For 8 crystals of space group Pmmn that contain carbon we compute the volume per atom and lattice parameter b with r2SCAN in VASP. The table gives the values.

<table>
<tr><th>crystal</th><th>volume per atom (Å³)</th><th>b (Å)</th></tr>
<tr><td>Zr2SiC</td><td>16.3</td><td>5.1679</td></tr>
<tr><td>Hf2SiC</td><td>15.6</td><td>5.1097</td></tr>
<tr><td>Nb2SiC</td><td>14.2</td><td>4.8015</td></tr>
<tr><td>Ti2SiC</td><td>13.3</td><td>4.8454</td></tr>
<tr><td>ZrNbC2</td><td>12.1</td><td>4.5998</td></tr>
<tr><td>ScTaC2</td><td>11.7</td><td>4.5266</td></tr>
<tr><td>OsC2</td><td>11.2</td><td>4.1443</td></tr>
<tr><td>TaNbC2</td><td>11.2</td><td>4.4761</td></tr>
</table>

Going down the group in the series Ti2SiC 13.3 Å³, Zr2SiC 16.3 Å³, Hf2SiC 15.6 Å³, we see no steady trend in the volume per atom. Sorting by volume per atom, we find that the lattice parameter b mostly rises along with it. Nb2SiC departs from this tendency. Its volume per atom is larger than that of Ti2SiC (14.2 Å³ against 13.3 Å³), but its lattice parameter b is smaller (4.8015 Å against 4.8454 Å).